Table of effective electron mass, volume per atom and effective hole mass for crystals of space group Cmcm

The 7 crystals of space group Cmcm in the table below were calculated with optB88-vdW in SIESTA, and for each we give the effective electron mass, volume per atom and effective hole mass.

```json
[
  {"crystal": "NaLiCrO4", "electron mass (mₑ)": 5.14, "volume per atom (Å³)": 12.69, "hole mass (mₑ)": 2.94},
  {"crystal": "MgCdHF3", "electron mass (mₑ)": 0.99, "volume per atom (Å³)": 12.62, "hole mass (mₑ)": 2.22},
  {"crystal": "MgHgHF3", "electron mass (mₑ)": 0.70, "volume per atom (Å³)": 13.08, "hole mass (mₑ)": 1.87},
  {"crystal": "CaSO4", "electron mass (mₑ)": 0.52, "volume per atom (Å³)": 12.84, "hole mass (mₑ)": 3.11},
  {"crystal": "K2CuAs", "electron mass (mₑ)": 0.32, "volume per atom (Å³)": 27.40, "hole mass (mₑ)": 2.04},
  {"crystal": "SrZnSO", "electron mass (mₑ)": 0.25, "volume per atom (Å³)": 17.97, "hole mass (mₑ)": 0.62},
  {"crystal": "SnS", "electron mass (mₑ)": 0.22, "volume per atom (Å³)": 25.60, "hole mass (mₑ)": 0.14}
]
```

Crystals with a larger volume per atom tend to have a smaller effective electron mass, though not necessarily without exceptions. The trend does not hold for NaLiCrO4 and MgCdHF3. Although the volume per atom of NaLiCrO4 is larger (12.69 Å³ versus 12.62 Å³), its effective electron mass (5.14 mₑ) is larger than that of MgCdHF3 (0.99 mₑ).

These results say nothing about whether every crystal here can be made. Some are known only from calculations.